For 15 crystals that contain magnesium, the band gaps were obtained from LDA (VWN) calculations in FLEUR and are collected in the following table. The structures used here were obtained from a preceding relaxation with PBE+D3(BJ). The mean atomic mass in the table is not a result of the calculations but follows directly from the chemical formula. The band gaps obtained with LDA (VWN) are usually underestimated relative to measurement.

```
crystal     structure  mean atomic mass (u)  band gap (eV)
MgCl2            R-3m                  31.7            5.2
CaMgCl4          P2/m                  34.4            4.6
Mg2ZnCl6         C2/m                  36.3            4.3
MgSnO2           Imma                  43.8            1.6
MgSnO2         P4/nmm                  43.8            1.5
MgCdCl4          P2/m                  46.4            3.5
CaMgCd2Cl8     P2_1/m                  47.7            3.5
CaMgCd2Cl8       P2/m                  47.7            3.5
MgSnS2           I4mm                  51.8            1.1
MgBr2       CdI2 type                  61.4            4.0
Mg3Au        P6_3/mmc                  67.5            0.0
Mg2SbI            R3m                  74.3            0.2
MgTe        rock salt                  76.0            0.4
Mg2CdHgI8          Pm                 114.7            1.7
MgHgI4         P2_1/m                 122.1            1.4
```

Crystals with a higher mean atomic mass tend to have a smaller band gap. An exception is found for MgBr2 and MgSnO2 (P4/nmm). The mean atomic mass of MgBr2 is higher (61.4 u against 43.8 u), yet its band gap is larger (4.0 eV against 1.5 eV).